## Survey of minimum optical phonon frequency and Debye temperature in crystals of two elements

The table lists the minimum optical phonon frequency and Debye temperature of 15 crystals of two elements, calculated with PBE in CP2K.

<table>
<tr><th>crystal</th><th>structure</th><th>min. optical phonon at Γ (cm⁻¹)</th><th>elastic Debye temperature (K)</th></tr>
<tr><td>TaW2</td><td>I4/mmm</td><td>159.15</td><td>335.5</td></tr>
<tr><td>TaW</td><td>Cmmm</td><td>138.08</td><td>270.5</td></tr>
<tr><td>WP</td><td>WC type</td><td>390.53</td><td>466.1</td></tr>
<tr><td>Al2Ru</td><td>I4/mmm</td><td>248.54</td><td>608.9</td></tr>
<tr><td>PdS</td><td>P4_2/mmc</td><td>108.08</td><td>233.7</td></tr>
<tr><td>TaN</td><td>NiAs type</td><td>116.31</td><td>574.1</td></tr>
<tr><td>TaB2</td><td>P6/mmm</td><td>403.44</td><td>642.8</td></tr>
<tr><td>SrSi2</td><td>P4_132</td><td>61.80</td><td>352.4</td></tr>
<tr><td>Al2Cu</td><td>antifluorite</td><td>254.64</td><td>482.0</td></tr>
<tr><td>FeCo</td><td>CsCl type</td><td>261.41</td><td>508.4</td></tr>
<tr><td>CdO</td><td>wurtzite</td><td>56.82</td><td>224.9</td></tr>
<tr><td>V2W</td><td>cubic Laves</td><td>145.29</td><td>406.2</td></tr>
<tr><td>TaRe2</td><td>I4/mmm</td><td>122.59</td><td>361.1</td></tr>
<tr><td>TaTe4</td><td>P4/mcc</td><td>58.35</td><td>167.9</td></tr>
<tr><td>Sn3N4</td><td>Fd-3m</td><td>94.01</td><td>500.4</td></tr>
</table>

- No crystal in the table exceeds the Debye temperature of TaB2, which is 642.8 K. None falls below that of TaTe4, which is 167.9 K.
- A higher minimum optical phonon frequency generally goes with a higher Debye temperature.
- The trend does not hold for TaW2 against Sn3N4. Although TaW2 has a higher minimum optical phonon frequency, 159.15 cm⁻¹ compared with 94.01 cm⁻¹, its Debye temperature of 335.5 K is lower than the 500.4 K of Sn3N4.
- Likewise, the minimum optical phonon frequency of WP is higher than that of TaN (390.53 cm⁻¹ against 116.31 cm⁻¹), but its Debye temperature, at 466.1 K, is lower than that of TaN (574.1 K).